### Crystals that contain iodine: band gaps

This brief covers 7 crystals that contain iodine. The band gaps in the table come from my HSE06@PBE calculations in GPAW. The crystal structures were relaxed beforehand with PBEsol. I took the mean atomic mass from the formula, not from the calculations.

| crystal | structure | mean atomic mass (u) | band gap (eV) |
|---|---|---|---|
| Mg2PI | P3m1 | 51.6 | 2.0 |
| K3LiI4 | Pm-3m | 79.0 | 4.3 |
| NaAg2IBr2 | P3m1 | 87.6 | 2.5 |
| Cs2IF | P4/mbm | 102.9 | 4.2 |
| Cs6I4O | R-3c | 120.1 | 3.6 |
| Cs4I3Br | Im-3m | 124.0 | 4.9 |
| Ag2HgI4 | P-42m | 132.0 | 2.0 |

Across this table, knowing the mean atomic mass says little about the band gap. For the 3 entries that contain caesium, the mean band gap comes to 4.2 eV. For the others it is 2.7 eV.